## Crystals of space group Cm, calculated formation energy and band gap

We ran PBE calculations in Quantum ESPRESSO for 10 crystals of space group Cm. The table shows the resulting formation energy and band gap. The mean atomic mass is not a calculated result. It follows from the formula.

```
crystal      formation energy (eV/atom)  mean atomic mass (u)  band gap (eV)
Bi2SeC                           0.6400                 127.2          0.000
ScAlN2                          -1.5194                  25.0          2.918
MnFe4Ni11                       -0.0634                  57.7          0.000
Y2ScGaN4                        -1.2436                  43.6          0.836
Zn4SeS3                         -0.7804                  54.6          1.659
Mg2Cd2TeSe3                     -0.8530                  79.7          1.000
MnCd5Te4Se2                     -0.4574                 107.1          0.441
GaInBN3                         -0.1047                  39.6          1.243
Al2GaAs2P                       -0.4783                  50.8          1.472
AlIn3As4                        -0.2919                  83.9          0.000
```

Of all entries, Bi2SeC has the highest formation energy, 0.6400 eV/atom. ScAlN2 has the lowest one, -1.5194 eV/atom. A larger band gap mostly goes with a lower formation energy here.

An example against the trend: Al2GaAs2P has a band gap of 1.472 eV, Y2ScGaN4 one of 0.836 eV. The formation energy of Al2GaAs2P is -0.4783 eV/atom, which is higher than -1.2436 eV/atom for Y2ScGaN4. The mean formation energy is -0.9559 eV/atom for the 3 crystals that contain nitrogen. It is -0.3263 eV/atom for all other entries.

Calculations like these do not show which crystals can be made. A few of the crystals listed exist only on paper.